**Crystals of space group P2/m that contain nitrogen: maximum zone-centre phonon frequency without LO shift, volume per atom and lattice parameter b**

Here we have 10 crystals of space group P2/m that contain nitrogen, and for each one the table lists the maximum zone-centre phonon frequency without LO shift, volume per atom and lattice parameter b, which we calculated with PBEsol in VASP 6.6.1.

```
crystal,"max. phonon at Γ, no LO shift (cm⁻¹)",volume per atom (Å³),b (Å)
Al2GaInN4,689.8,9.684,3.008
ScAl2InN4,657.1,10.083,3.058
YScAl2N4,676.1,10.541,3.117
YAl2InN4,641.9,10.825,3.145
YSc2GaN4,657.2,11.679,3.198
Y2AlGaN4,608.7,11.548,3.233
YGa2InN4,606.0,11.406,3.239
Y2ScInN4,572.6,13.092,3.345
Sc2InBN4,1534.1,12.657,3.357
Y5InN6,564.9,14.039,3.419
```

The volume per atom spans from 9.684 Å³ for Al2GaInN4 up to 14.039 Å³ for Y5InN6. If you sort by volume per atom, you'll see that the lattice parameter b mostly goes up along with it, so a larger volume per atom tends to come with a larger lattice parameter b. If you compare YSc2GaN4 with YGa2InN4, it goes against the trend. YSc2GaN4 has the larger volume per atom (11.679 Å³ against 11.406 Å³), and still its lattice parameter b (3.198 Å) is smaller than that of YGa2InN4 (3.239 Å). For the volume per atom, the 5 crystals that contain aluminium give a mean of 10.536 Å³, and all the others a mean of 12.575 Å³.

Some of these crystals exist only on paper, and calculations like these cannot tell us which of them can be made.